# Minimum optical phonon frequency, mean nearest-neighbour distance and maximum zone-centre phonon frequency without LO shift for a set of crystals that contain germanium

Using SevenNet and SevenNet-l3i5, we calculated the minimum optical phonon frequency, mean nearest-neighbour distance and maximum zone-centre phonon frequency without LO shift of 12 crystals that contain germanium, and the table that follows lists them for each crystal.

<table>
<tr><th>crystal</th><th>min. optical phonon at Γ (cm⁻¹)</th><th>mean nearest-neighbour distance (Å)</th><th>max. phonon at Γ, no LO shift (cm⁻¹)</th></tr>
<tr><td>ZrHfGe2O8 (I-4)</td><td>140</td><td>1.85</td><td>746.96</td></tr>
<tr><td>Co3RuSi3Ge (R3)</td><td>128</td><td>2.33</td><td>398.82</td></tr>
<tr><td>Ni2RuGe (Heusler)</td><td>108</td><td>2.55</td><td>165.94</td></tr>
<tr><td>Zn4SiGeO8 (I-4)</td><td>97</td><td>1.79</td><td>849.75</td></tr>
<tr><td>SiGe7 (Pmm2)</td><td>74</td><td>2.45</td><td>336.85</td></tr>
<tr><td>CoNiPt2Ge4 (Pm)</td><td>65</td><td>2.40</td><td>249.99</td></tr>
<tr><td>K2Ge2CS (P3m1)</td><td>49</td><td>2.54</td><td>528.18</td></tr>
<tr><td>CoNi3Ge8 (P4/mmm)</td><td>41</td><td>2.44</td><td>239.96</td></tr>
<tr><td>Mn2CoIrGe2 (P-6m2)</td><td>-95</td><td>2.45</td><td>264.64</td></tr>
<tr><td>GaGeSbS4 (I-4m2)</td><td>-188</td><td>2.52</td><td>289.89</td></tr>
<tr><td>Hf2GeO6 (Immm)</td><td>-240</td><td>2.14</td><td>659.99</td></tr>
<tr><td>HfGe2SnO6 (P4/mmm)</td><td>-274</td><td>2.16</td><td>803.43</td></tr>
</table>

Crystals with a larger mean nearest-neighbour distance tend to have a lower maximum zone-centre phonon frequency without LO shift. Contrary to this tendency, K2Ge2CS has a larger mean nearest-neighbour distance than CoNiPt2Ge4 (2.54 Å against 2.40 Å), while its maximum zone-centre phonon frequency without LO shift is higher (528.18 cm⁻¹ against 249.99 cm⁻¹). The mean nearest-neighbour distance ranges from 1.79 Å for Zn4SiGeO8 up to 2.55 Å for Ni2RuGe. With mean nearest-neighbour distances of 2.55 Å and 2.54 Å, Ni2RuGe and K2Ge2CS are practically alike in this respect, but their maximum zone-centre phonon frequencies without LO shift of 165.94 cm⁻¹ and 528.18 cm⁻¹ are clearly apart.

In the table of phonon frequencies, a negative entry is the usual way of writing an imaginary frequency, and whenever one appears it tells us that the structure is not stable in the form we gave it.